This table lists the Young's modulus, elastic constant C44, density and volume per atom of 10 crystals of space group Pm-3m, which I calculated with AM05 in VASP 6.6.1.

```
crystal,Young's modulus (GPa),C44 (GPa),density (g/cm³),volume per atom (Å³)
CaB6,213.09,39.5,2.5,10.08
Sn,35.64,1.7,7.1,27.95
Bi,46.68,4.6,10.3,33.64
BaB6,308.44,106.9,4.4,10.92
TaMo3C4,496.67,147.2,10.4,10.30
La3ZrO,84.02,37.0,6.9,25.13
La3SnO,100.35,36.0,7.4,24.88
TaV3C4,560.32,192.4,8.4,9.40
Sb,63.07,9.1,7.0,28.72
LaB6,321.42,90.9,4.8,10.06
```

Most crystals with a higher Young's modulus also come out with a higher elastic constant C44. Against this tendency, the elastic constant C44 of La3SnO (36.0 GPa) is lower than that of La3ZrO (37.0 GPa), although La3SnO has a higher Young's modulus (100.35 GPa against 84.02 GPa). In this table TaV3C4 reaches the highest elastic constant C44, 192.4 GPa, while Sn has the lowest elastic constant C44, 1.7 GPa.